# Computed values for crystals of three elements: elastic constant C44 and shear modulus

This table lists the elastic constant C44 and shear modulus of 10 crystals of three elements. All values were calculated with PBE in the unnamed code.

```
crystal          structure  C44 (GPa)  shear modulus (GPa)
FeCo2Si            Heusler     132.83                   88
MnHgO3    cubic perovskite      71.87                   57
YInO3                  R32      56.13                   57
ZnAgPt2             P4/mmm      62.70                   50
NaNbO3                 R3c      31.56                   41
ZnCuO2                P3m1      24.94                   32
Na3SI                Pm-3m       8.33                   11
Cd3Sb2P4             P-43m       8.47                   11
MgTl2As2              R-3m       6.39                   10
Rb2ClF              P4/mbm       3.25                    7
```

In this set, FeCo2Si has the highest shear modulus: 88 GPa. Rb2ClF lies at the other end, with 7 GPa. The shear modulus and the elastic constant C44 tend to rise together in this table. A crystal with a higher shear modulus will most often have a higher elastic constant C44. A few may break the pattern. Not every pair follows the trend. For YInO3 the shear modulus is 57 GPa and the elastic constant C44 is 56.13 GPa. For ZnAgPt2 they are 50 GPa and 62.70 GPa. So YInO3 has the higher shear modulus, but its elastic constant C44 is lower.